Crystals that contain aluminium: formation energy, density of states near the Fermi level, band gap and mean nearest-neighbour distance

This exercise uses 12 crystals that contain aluminium. Their formation energy, density of states near the Fermi level, band gap and mean nearest-neighbour distance come from calculations with AM05 in SIESTA 5.4.2.

```
crystal             formation energy (eV/atom)  DOS within 0.2 eV of the Fermi level (states/eV per atom)  band gap (eV)  mean nearest-neighbour distance (Å)
Al3Ag (I4/mmm)                          0.0163                                                      0.334            0.0                                 2.84
Al2InAgTe4 (I-4)                       −0.1847                                                      0.089            0.0                                 2.74
LaAl3Au (I4mm)                         −0.6237                                                      0.257            0.0                                 2.67
Al2CuAg2 (Immm)                        −0.0286                                                      0.286            0.0                                 2.66
Al2Cu3Ag3 (Pmm2)                       −0.0589                                                      0.314            0.0                                 2.65
CaAl2Si2 (P-3m1)                       −0.2861                                                      0.147            0.0                                 2.60
AlCu (R-3m)                            −0.1079                                                      0.302            0.0                                 2.59
TaAlNiRu (P4mm)                        −0.4379                                                      0.832            0.0                                 2.58
AlRu (CsCl type)                       −0.6150                                                      0.779            0.0                                 2.58
TiAlNiRu (P4mm)                        −0.6523                                                      0.375            0.0                                 2.56
Al4Ni3Ru (P4/mmm)                      −0.6675                                                      0.372            0.0                                 2.50
SrAl2SnO6 (P4/mmm)                     −2.4364                                                      0.272            0.0                                 2.00
```

The mean nearest-neighbour distance ranges from 2.00 Å for SrAl2SnO6 to 2.84 Å for Al3Ag. There is a trend. A higher formation energy tends to go with a larger mean nearest-neighbour distance. Compare AlCu and LaAl3Au. The formation energy is higher for AlCu, −0.1079 eV/atom against −0.6237 eV/atom. Still, the mean nearest-neighbour distance of AlCu is smaller, 2.59 Å against 2.67 Å.